Below, the formation energy, density and mean nearest-neighbour distance of 8 crystals that contain titanium are shown. These values were obtained from MACE-MPA-0+D3(BJ) calculations in MACE. The column of mean atomic mass comes from the formula, not from the calculations.

| crystal | formation energy (eV/atom) | mean atomic mass (u) | density (g/cm³) | mean nearest-neighbour distance (Å) |
|---|---|---|---|---|
| Sr3HfTi2O9 (P4/mmm) | -3.4485 | 45.4 | 5.929 | 2.13 |
| BaSrTi2O6 (P4/mmm) | -3.3484 | 41.7 | 5.560 | 2.14 |
| BaTi2PbO6 (Fm-3m) | -2.9151 | 53.6 | 7.068 | 2.15 |
| BaZr2TiPb2O9 (P3m1) | -2.8568 | 61.7 | 7.245 | 2.14 |
| Ca2TiSnO6 (P4/mmm) | -2.8235 | 34.3 | 4.605 | 2.12 |
| Zr2HfTiS8 (C222) | -1.4532 | 55.4 | 4.268 | 2.45 |
| TiNiGe (Pnma) | -0.7409 | 59.7 | 7.288 | 2.43 |
| TiNiSn (half-Heusler) | -0.5516 | 75.1 | 7.357 | 2.55 |

The mean nearest-neighbour distance and the formation energy tend to rise together. A larger mean nearest-neighbour distance is mostly found with a higher formation energy. One exception is BaSrTi2O6 compared with Ca2TiSnO6: BaSrTi2O6 has the larger mean nearest-neighbour distance of the two (2.14 Å against 2.12 Å), yet its formation energy is lower (-3.3484 eV/atom against -2.8235 eV/atom). Calculations of this kind do not show whether all of these crystals can be made. Some of them exist only on paper.